Here are the calculated formation energy and lattice parameter a of 11 crystals of space group P3m1 that contain carbon. Method: PBE, run in SIESTA.

| crystal | formation energy (eV/atom) | a (Å) |
|---|---|---|
| SiSnC | 1.0009 | 3.743 |
| HfTaNbC3 | -0.8102 | 3.211 |
| TaNbWC3 | -0.3834 | 3.149 |
| TaSi5C6 | -0.1154 | 3.148 |
| HfTa3Al2C2 | -0.6244 | 3.129 |
| SiC | -0.2359 | 3.108 |
| WMoSiC | -0.0587 | 2.993 |
| VWCO | -0.5692 | 2.976 |
| CrMoC | -0.0725 | 2.956 |
| Cr3Al2WC2 | -0.1490 | 2.895 |
| VW3CN3 | -0.4967 | 2.871 |

We see no clear link between the formation energy and the lattice parameter a here.